For each of 8 hydrogen vacancies in crystals that contain hydrogen, we calculated the maximum shift of a host atom, defect formation energy and outward shift of the neighbours with PET-OMat-S, using UPET 0.3.1.

```
crystal    crystal structure                                                                               defect  max. shift of a host atom (Å)  defect formation energy (eV)  mean outward shift of neighbours (Å)
HfH2                  I4/mmm                                                          H vacancy, cell of 23 atoms                            0.0                          0.72                                 −0.03
TiH2                fluorite                                                          H vacancy, cell of 47 atoms                            0.0                          0.80                                 −0.04
CaMgH4                P2_1/m                                            H vacancy (site 3 of 4), cell of 23 atoms                            0.2                          1.39                                 −0.18
BaTiTe2H2               Pmm2  H vacancy (1-fold site), +0.75% biaxial strain in the (100) plane, cell of 23 atoms                            0.2                          0.11                                  0.14
AlH3                    Pnnm                                            H vacancy (site 2 of 4), cell of 47 atoms                            0.3                          0.70                                  0.18
KCuH3                 I4/mcm                                            H vacancy (1-fold site), cell of 29 atoms                            0.5                          0.20                                  0.38
CsKHCl                  P4mm                                                          H vacancy, cell of 31 atoms                            0.9                          0.60                                  0.95
LiScCoH5              P4/nmm                                            H vacancy (3-fold site), cell of 31 atoms                            2.1                          0.45                                  0.05
```

The outward shift of the neighbours ranges from −0.18 Å for the H vacancy in CaMgH4 to 0.95 Å for the H vacancy in CsKHCl. Sorting the table by defect formation energy shows the outward shift of the neighbours mostly decreasing as the defect formation energy increases. The rule does not hold for every pair. Although the H vacancy in CsKHCl has the higher defect formation energy (0.60 eV, compared with 0.11 eV for the H vacancy in BaTiTe2H2), its outward shift of the neighbours of 0.95 Å is larger than the 0.14 Å of the H vacancy in BaTiTe2H2.